Here are the maximum zone-centre phonon frequency without LO shift and mean nearest-neighbour distance of 12 crystals of three elements. None of these values is taken from experiment: each comes from my own SevenNet-l3i5 calculation in SevenNet.

| crystal | structure | max. phonon at Γ, no LO shift (cm⁻¹) | mean nearest-neighbour distance (Å) |
|---|---|---|---|
| MnFeCo6 | P4/mmm | 294.6 | 2.450 |
| Al2NiRu | P4/mmm | 318.3 | 2.565 |
| LiTlIr2 | P6_3/mmc | 408.4 | 2.617 |
| La4Se3N2 | Pnnm | 484.2 | 2.623 |
| Ag3NO4 | P-43n | 766.2 | 1.779 |
| Cu2AgIr | C2/m | 220.9 | 2.631 |
| Hf2Pb3O7 | I4/mmm | 665.1 | 2.205 |
| Cu9Ag3Sn4 | Pm | 190.1 | 2.668 |
| TaIn2Ni | I4/mmm | 172.1 | 2.869 |
| CoAu2Rh | C2/m | 212.6 | 2.698 |
| CoNi6Pd | P4/mmm | 283.6 | 2.489 |
| Zn2CuO3 | C2 | 495.0 | 1.979 |

The mean nearest-neighbour distance is largest for TaIn2Ni, with 2.869 Å, and smallest for Ag3NO4, with 1.779 Å. In most cases, the crystal with the higher maximum zone-centre phonon frequency without LO shift has the smaller mean nearest-neighbour distance. One counterexample is La4Se3N2 compared with MnFeCo6. Its maximum zone-centre phonon frequency without LO shift is higher (484.2 cm⁻¹ versus 294.6 cm⁻¹), while its mean nearest-neighbour distance is larger (2.623 Å versus 2.450 Å).